Listed below are 13 hafnium vacancies. For each, the defect formation energy and maximum gap near the Fermi level were obtained by calculation with PBE in GPAW.

```
crystal	crystal structure	defect	defect formation energy (eV)	max. gap near the Fermi level (eV)
HfTiS4	Pc	Hf vacancy, cell of 23 atoms	6.9	0.633
Cs2HfI6	Fm-3m	Hf vacancy, cell of 35 atoms	6.9	0.644
HfC	P6_3mc	Hf vacancy (site 2 of 2), cell of 31 atoms	7.6	0.685
HfSeS	–	Hf vacancy, sheet, cell of 35 atoms	7.6	0.965
ZrHfPtS6	–	Hf vacancy, sheet, cell of 35 atoms	8.5	1.274
Hf2SiSnO8	I-4m2	Hf vacancy (8-fold site), cell of 23 atoms	17.2	2.208
HfTiO4	P2_1/m	Hf vacancy, cell of 23 atoms	15.5	2.249
HfSnO4	F-43m	Hf vacancy, cell of 23 atoms	17.3	2.770
ZrHfO4	Pban	Hf vacancy, cell of 23 atoms	16.0	2.998
ZrHf3O8	P2/m	Hf vacancy (site 2 of 2), cell of 23 atoms	16.9	3.153
Zr3HfO8	P-4m2	Hf vacancy, cell of 47 atoms	16.0	3.385
HfO2	P4_2/nmc	Hf vacancy, +1% biaxial strain in the (001) plane, cell of 23 atoms	15.9	3.612
MgHf2ZnO6	R3	Hf vacancy (site 2 of 2), cell of 39 atoms	15.5	4.261
```

The maximum gap near the Fermi level and the defect formation energy tend to rise together across the table. The tendency does not hold for the Hf vacancy in MgHf2ZnO6 and the Hf vacancy in Hf2SiSnO8. With a maximum gap near the Fermi level of 4.261 eV, the Hf vacancy in MgHf2ZnO6 exceeds the Hf vacancy in Hf2SiSnO8 (2.208 eV), but the defect formation energy of the Hf vacancy in MgHf2ZnO6, 15.5 eV, is lower than that of the Hf vacancy in Hf2SiSnO8, 17.2 eV. A mean maximum gap near the Fermi level of 3.079 eV is found for the 8 crystals that contain oxygen, and one of 0.840 eV for the rest. All defects considered are neutral. Their energies are given for exchange of atoms with the pure elements.